Transverse speed of sound, shear modulus and minimum optical phonon frequency across crystals of three elements

What we had here were 15 crystals of three elements, and for each of them we calculated the transverse speed of sound, shear modulus and minimum optical phonon frequency with PBEsol, using VASP.

| crystal | transverse speed of sound (km/s) | shear modulus (GPa) | min. optical phonon at Γ (cm⁻¹) |
|---|---|---|---|
| K5ICl4 (R-3m) | 1.97 | 9.1 | 38.6 |
| BaNaAs (P-6m2) | 1.67 | 12.1 | −31.8 |
| CsSnAs (P6_3mc) | 1.76 | 16.0 | 35.4 |
| In2BiAs (P-4m2) | 1.64 | 17.4 | 31.2 |
| AlIn4Sb5 (I-4m2) | 1.99 | 21.5 | 26.5 |
| Sr2RuH6 (Fm-3m) | 2.76 | 33.4 | 135.3 |
| CdNiSn2 (P-3m1) | 2.11 | 36.7 | 91.8 |
| SrFe2P2 (I4/mmm) | 3.43 | 64.6 | 128.3 |
| HfGeTe (P4/nmm) | 2.58 | 67.5 | 77.4 |
| Ta3Al2W3 (R32) | 2.61 | 101.0 | 69.1 |
| ScAl3O6 (R3) | 5.49 | 120.0 | 241.2 |
| Ta4NbC5 (P-6m2) | 3.27 | 137.4 | 45.6 |
| HfVN2 (P-6m2) | 3.81 | 157.4 | 156.2 |
| PtRhMo2 (Pmm2) | 3.47 | 168.1 | 121.0 |
| MnFe2Co (P3m1) | 4.34 | 177.9 | 155.3 |

ScAl3O6 stood out with the highest minimum optical phonon frequency of the set, 241.2 cm⁻¹, and BaNaAs with the lowest minimum optical phonon frequency, −31.8 cm⁻¹. There was a rough trend: a higher minimum optical phonon frequency tended to come with a higher transverse speed of sound. Take CdNiSn2 and Ta4NbC5. CdNiSn2 had a higher minimum optical phonon frequency (91.8 cm⁻¹ vs. 45.6 cm⁻¹) but a lower transverse speed of sound (2.11 km/s vs. 3.27 km/s), which went against the trend. We grouped together the 3 crystals that contain arsenic. Their minimum optical phonon frequency averaged 11.6 cm⁻¹, while the other crystals averaged 107.2 cm⁻¹. As we went through the phonon table, we read each negative frequency as an imaginary one. That pointed to a structure that was not stable in this form.